**Effective electron mass and formation energy of crystals of space group Cm**

The table below lists effective electron mass and formation energy for 10 crystals of space group Cm, all calculated with PBE in VASP 6.6.1.

```
crystal,electron mass (mₑ),formation energy (eV/atom)
AlInSbP,0.060,-0.22
Al4In3As6P,0.061,-0.38
Zn3CdHg2S6,0.091,-0.51
Al4SbAs3,0.107,-0.38
Be3Cd5Te8,0.112,-0.36
AlGaIn2Se6,0.153,-0.55
Na2Bi2TeS3,0.214,-0.67
Al3In2BN6,0.232,-0.58
HfZnO3,0.378,-2.51
ScAl3Ga2B2N8,0.760,-0.94
```

There is a tendency for formation energy and effective electron mass to move in opposite directions: where the formation energy is higher, the effective electron mass is usually smaller. Not every crystal follows the trend. For Be3Cd5Te8 the formation energy is -0.36 eV/atom, higher than the -0.51 eV/atom of Zn3CdHg2S6, and still its effective electron mass (0.112 mₑ) is larger than that of Zn3CdHg2S6 (0.091 mₑ). For HfZnO3 the formation energy is -2.51 eV/atom, the lowest in the set, whereas AlInSbP reaches -0.22 eV/atom, the highest.